### A table of computed volume per atom and minimum direct gap for crystals of two elements

The table lists 9 crystals of two elements with their volume per atom and minimum direct gap. We calculated these values with vdW-DF, using SIESTA. We list the mean atomic mass for reference. It derives from the formula, not from the calculations.

| crystal | structure | volume per atom (Å³) | minimum direct gap (eV) | mean atomic mass (u) |
|---|---|---|---|---|
| CaF2 | Pmc2_1 | 14.8 | 6.56 | 26.0 |
| Al2O3 | R-3 | 9.4 | 5.68 | 20.4 |
| MgH2 | rutile | 10.5 | 4.91 | 8.8 |
| HfS2 | Pca2_1 | 20.6 | 1.51 | 80.9 |
| MgH2 | Pnma | 8.6 | 3.71 | 8.8 |
| Al2O3 | R3m | 9.5 | 4.19 | 20.4 |
| AsCl3 | R-3 | 33.3 | 3.29 | 45.3 |
| Mg2C3 | Pnnm | 13.2 | 2.62 | 16.9 |
| MgH2 | Pbcn | 10.4 | 4.42 | 8.8 |

We observe a positive trend between the mean atomic mass and the volume per atom. Exceptions may occur. Al2O3 (R-3) and MgH2 (rutile) run against this trend. Al2O3 (R-3) has the higher mean atomic mass (20.4 u against 8.8 u). Yet its volume per atom is smaller (9.4 Å³ against 10.5 Å³). The volume per atom reaches its maximum of 33.3 Å³ for AsCl3. Its minimum, 8.6 Å³, belongs to MgH2 (Pnma). For the 3 crystals that contain hydrogen, the volume per atom averages 9.8 Å³. For the others, it averages 16.8 Å³.